Calculated volume per atom and maximum atomic spin moment for crystals that contain iron

We calculated the volume per atom and maximum atomic spin moment of 8 crystals that contain iron with r2SCAN, using VASP 6.6.1. The table collects the results.

| crystal | structure | volume per atom (Å³) | max. spin moment of an atom (μB) |
|---|---|---|---|
| Li3Fe3NiO8 | R-3m | 9.410 | 4.10 |
| FeRuSb2O6 | R3 | 12.956 | 3.97 |
| SrSc2FeO6 | R-3 | 12.525 | 1.88 |
| InFeO3 | cubic perovskite | 10.765 | 3.20 |
| MnFe2CoNi6Pd6 | I4mm | 12.749 | 3.86 |
| Mg2FeCl6 | Fm-3m | 21.909 | 3.77 |
| Ba2TaFeO6 | P4/mmm | 13.477 | 3.99 |
| ThFePb | P-62m | 23.353 | 2.42 |

The volume per atom ranges from 9.410 Å³ for Li3Fe3NiO8 up to 23.353 Å³ for ThFePb. The volume per atom and the maximum atomic spin moment vary here without any clear connection.

The 5 crystals that contain oxygen have a mean volume per atom of 11.827 Å³. The others average 19.337 Å³. SrSc2FeO6 and MnFe2CoNi6Pd6 have nearly the same volume per atom, 12.525 Å³ and 12.749 Å³, but clearly different maximum atomic spin moments: 1.88 μB against 3.86 μB.